The table lists the maximum gap near the Fermi level and maximum atomic spin moment of 13 point defects in crystals that contain oxygen, calculated with LDA in SIESTA. All structures used here had first been relaxed with r2SCAN.

\begin{tabular}{lrrrr}
\hline
crystal & crystal structure & defect & max. gap near the Fermi level (eV) & max. spin moment of an atom (μB) \\
\hline
SiO2 & P4\_2/mnm & P-doped, cell of 24 atoms & 2.60 & 0.714 \\
Li7NbO6 & R3 & Li vacancy (site 2 of 3), cell of 27 atoms & 3.57 & 0.428 \\
Ba3V2O8 & R-3m & Zr-doped, cell of 26 atoms & 3.13 & 0.384 \\
MgZn2CdO4 & Amm2 & Ag-doped, cell of 32 atoms & 0.48 & 0.298 \\
Y2Si2O7 & P2\_1/m & Bi-doped, cell of 44 atoms & 3.47 & 0.234 \\
BaWO4 & I4\_1/a & Rb-doped, cell of 24 atoms & 4.59 & 0.087 \\
ScTaO4 & P2/c & Sc vacancy, cell of 23 atoms & 3.54 & 0.807 \\
Sc2SiGeO7 & Cm & 7.14\% N & 2.73 & 0.671 \\
In2CdO4 & spinel & Zn-doped, cell of 56 atoms & 0.74 & 0.110 \\
LiNbO3 & R3c & Sb-doped, cell of 40 atoms & 1.78 & 0.001 \\
SrSiO3 & C2/c & In-doped, cell of 30 atoms & 3.68 & 0.156 \\
BaAl2O4 & P6\_322 & P-doped, cell of 42 atoms & 2.70 & 0.745 \\
ZrO2 & P2\_1/c & Bi-doped, cell of 48 atoms & 2.51 & 0.178 \\
\hline
\end{tabular}

The largest maximum atomic spin moment belongs to the Sc vacancy in ScTaO4, at 0.807 μB, while Sb-doped LiNbO3 has the smallest, at 0.001 μB. The maximum gap near the Fermi level does not follow the maximum atomic spin moment in any clear way for these crystals.